Listed below are 11 crystals of space group Pmmm together with their formation energy, volume per atom and density. These values were obtained from MACE-MPA-0 calculations in MACE.

| crystal | formation energy (eV/atom) | volume per atom (Å³) | density (g/cm³) |
|---|---|---|---|
| ZrHfSi2O8 | -2.9073 | 10.69 | 5.88 |
| HfTi2TaSi4 | -0.4272 | 15.60 | 7.55 |
| SrHfTiPbO6 | -2.9809 | 13.34 | 7.68 |
| CoIrRuW | -0.1285 | 13.64 | 16.32 |
| SiGePb2O8 | -1.3615 | 11.98 | 7.43 |
| TiSnO4 | -2.4669 | 11.65 | 5.48 |
| Si2GeSnS8 | -0.1414 | 20.26 | 3.44 |
| MgZnHg2O4 | -0.9849 | 13.05 | 8.83 |
| CuPt3 | -0.0715 | 14.81 | 18.19 |
| Al6CoRh3Ru2 | -0.8915 | 13.24 | 7.64 |
| TiSiO4 | -2.8977 | 9.39 | 4.13 |

Of the crystals in the table, Si2GeSnS8 has the largest volume per atom, at 20.26 Å³, and TiSiO4 has the smallest, at 9.39 Å³. A tendency is apparent: where the formation energy is higher, the volume per atom is usually larger as well. The tendency is not followed by SiGePb2O8 and SrHfTiPbO6. Here SiGePb2O8 has the higher formation energy, -1.3615 eV/atom compared with -2.9809 eV/atom, while its volume per atom of 11.98 Å³ is smaller than the value of 13.34 Å³ for SrHfTiPbO6. The 6 crystals that contain oxygen have a mean volume per atom of 11.68 Å³, compared with 15.51 Å³ for the remaining crystals.